The table below lists the calculated density and band gap of 8 crystals that contain cadmium. All values were obtained with PBEsol in VASP.

| crystal | structure | density (g/cm³) | band gap (eV) |
|---|---|---|---|
| Mg3CdSe2S2 | Cmm2 | 3.412 | 2.10 |
| ZnCd5S6 | P31m | 4.770 | 1.19 |
| Sr2CdSe2F2 | P-4m2 | 5.270 | 1.89 |
| Cd4TeSeS2 | I-4 | 5.383 | 0.66 |
| MgCd | Fd-3m | 5.452 | 0.00 |
| CdSe | wurtzite | 5.624 | 0.53 |
| CdGeN2 | P3m1 | 6.577 | 0.00 |
| CdB | P6_3/mmc | 6.904 | 0.00 |

Those 4 crystals that contain selenium average 1.29 eV in band gap, while the remaining ones average 0.30 eV. A larger band gap usually goes along with a lower density, although the pattern is not strict. One departure from the rule concerns Sr2CdSe2F2 and ZnCd5S6. Although Sr2CdSe2F2 has the larger band gap (1.89 eV, compared with 1.19 eV), its density of 5.270 g/cm³ is higher than the 4.770 g/cm³ of ZnCd5S6.